### Results for point defects in crystals that contain gallium: distance to the site's neighbours and change in volume per atom

The following 11 point defects in crystals that contain gallium were calculated with PET-OMat-S in UPET 0.3.1. The table gives their distance to the site's neighbours and change in volume per atom.

```
crystal,crystal structure,defect,mean distance to neighbours (Å),change in volume (%)
ZnGa2S4,P-42m,"Au-doped, cell of 28 atoms",2.47,1.65
GaP,I-4m2,"Zn-doped, +1.2% biaxial strain in the (001) plane, cell of 32 atoms",2.39,-0.11
ZnGa2O4,spinel,12.5% N,2.01,0.77
Ga4Bi3As,Amm2,"Se-doped, cell of 32 atoms",2.72,1.35
Al2GaN3,Cm,"Hg-doped, cell of 36 atoms",2.23,2.59
Sc2AlGaO6,R3,"La-doped, cell of 40 atoms",2.42,1.68
GaAlN2,P3m1,25% O,1.97,3.80
V6GaSi,Pm-3,"As-doped, cell of 32 atoms",2.67,0.35
Hf3GaC,Cmcm,5.56% Mn,2.15,-1.23
AlGaO3,R3c,12.5% Ge,1.95,0.61
Al3GaAs2P2,Cm,"Cd-doped, cell of 32 atoms",2.58,1.49
```

Across the table, GaAlN2 with 25% O is at the top end of the change in volume per atom range with 3.80 %, and Hf3GaC with 5.56% Mn is at the bottom end with -1.23 %. In this set, the change in volume per atom does not follow the distance to the site's neighbours in any clear way.